We calculated the band gaps for 9 crystals that contain silicon and collected the results in the table below. The method was PBEsol+D3(BJ), and the program was Quantum ESPRESSO. Before these calculations, the crystal structures had been relaxed with PBE. The column with the mean atomic mass was taken from the formulas, not from the calculations.

```
crystal      structure  mean atomic mass (u)  band gap (eV)
Si4GeC3             Cm                    28            0.0
MgSiO3              Cm                    20            1.3
SiO2            P3_121                    20            5.5
SiPbC2            P3m1                    65            0.2
SiO2            P3_221                    20            5.5
Mg4SiGe         P4/mmm                    33            0.0
SiO2            P6_222                    20            5.4
SiGeSn2O8         Immm                    39            1.2
SiC        zinc blende                    20            1.3
```

Among the crystals, 5 contain oxygen. Their mean band gap was 3.8 eV, while the others had a mean band gap of 0.4 eV. When we sorted the crystals by band gap, the mean atomic mass mostly went the other way: where the band gap was larger, the mean atomic mass was usually lower. The trend breaks for SiGeSn2O8 and Si4GeC3. Although the band gap of SiGeSn2O8 is larger (1.2 eV, compared with 0.0 eV for Si4GeC3), the mean atomic mass of SiGeSn2O8 is higher (39 u, compared with 28 u).